The table lists the Debye temperature and volume per atom of 8 crystals that contain strontium, calculated with r2SCAN in the unnamed code. These calculations say nothing about whether every crystal listed can be made. Some of them exist only on paper.

| crystal | structure | elastic Debye temperature (K) | volume per atom (Å³) |
|---|---|---|---|
| SrCaTi2O6 | Fm-3m | 747 | 11.685 |
| SrMnSeO6 | P312 | 508 | 12.525 |
| SrNbO3 | cubic perovskite | 556 | 13.167 |
| Sr2ZrTiO6 | Amm2 | 525 | 13.311 |
| BaSrO2 | P-6m2 | 323 | 18.688 |
| BaSrCu2Ge6 | Amm2 | 295 | 20.580 |
| Sr2ZnAsP | Cmc2_1 | 289 | 26.256 |
| Na2SrCdSb2 | Pmc2_1 | 201 | 29.570 |

The Debye temperature is highest for SrCaTi2O6 and lowest for Na2SrCdSb2, at 747 K and 201 K. Where the Debye temperature is higher, the volume per atom is mostly smaller. The tendency fails for SrNbO3 compared with SrMnSeO6: Debye temperature 556 K against 508 K, yet volume per atom 13.167 Å³ against 12.525 Å³, so its volume per atom is larger despite its higher Debye temperature. Mean Debye temperature: 532 K for the 5 crystals that contain oxygen, 262 K for the rest.